Here is a table of 12 crystals of space group I4/m with their elastic constant C11 and elastic constant C12, all calculated with PBEsol in VASP.

| crystal | C11 (GPa) | C12 (GPa) |
|---|---|---|
| Tl2TeS4 | 38.9 | -4 |
| TaAg4 | 186.7 | 123 |
| NbNi4 | 316.4 | 175 |
| YIn4N5 | 304.0 | 115 |
| Mg4ZnO5 | 300.2 | 93 |
| Ga2Te5 | 49.7 | 2 |
| Mg4Sc | 64.7 | 29 |
| YSc4N5 | 405.5 | 100 |
| Sr2HfTiO6 | 286.9 | 97 |
| Sr2ScVO6 | 277.3 | 95 |
| Sc4GaN5 | 381.0 | 133 |
| In2TeS4 | 46.4 | -5 |

The elastic constant C12 is highest for NbNi4, with 175 GPa, and lowest for In2TeS4, with -5 GPa. Crystals with a higher elastic constant C11 tend to have a higher elastic constant C12 as well, though this is a tendency rather than a strict rule. Mg4ZnO5 goes against this. Its elastic constant C11 is higher than that of TaAg4 (300.2 GPa against 186.7 GPa), yet its elastic constant C12 is lower (93 GPa against 123 GPa). A similar case is YSc4N5 against NbNi4. The elastic constant C11 of YSc4N5 is higher (405.5 GPa versus 316.4 GPa), but its elastic constant C12 of 100 GPa is lower than the 175 GPa of NbNi4. The mean elastic constant C12 is -2 GPa for the 3 crystals that contain tellurium and 107 GPa for all the others.